Using rev-vdW-DF2 as implemented in VASP 6.6.1, we computed the density of states near the Fermi level and degree of spin polarisation near the Fermi level of 8 crystals that contain aluminium. The table below summarizes these values. The crystal structures used here had been relaxed beforehand with a different method, PBEsol. No calculation is needed for the mean atomic mass, which follows from the formula of each crystal.

```
crystal    structure  DOS within 0.2 eV of the Fermi level (states/eV per atom)  mean atomic mass (u)  degree of spin polarisation (%)
Al5Co2Pt3       Cmmm                                                       0.52                  83.8                            13.29
AlCoCuRu        P4mm                                                       1.21                  62.6                            35.43
Mn4AlGa3        Pmmm                                                       0.49                  57.0                            27.43
Al6WMo          C2/m                                                       0.61                  55.2                             0.25
AlCoNiCu        P4mm                                                       0.90                  52.0                            52.79
La2AlRuO6     P4/mmm                                                       0.34                  50.2                            10.69
La2AlFeO6     P4/mmm                                                       0.26                  45.7                            59.63
AlCo            R-3m                                                       0.91                  43.0                            19.79
```

The degree of spin polarisation near the Fermi level does not follow the mean atomic mass in any evident way across this set. Among these crystals, La2AlFeO6 has the highest degree of spin polarisation near the Fermi level at 59.63 %, while Al6WMo has the lowest at 0.25 %.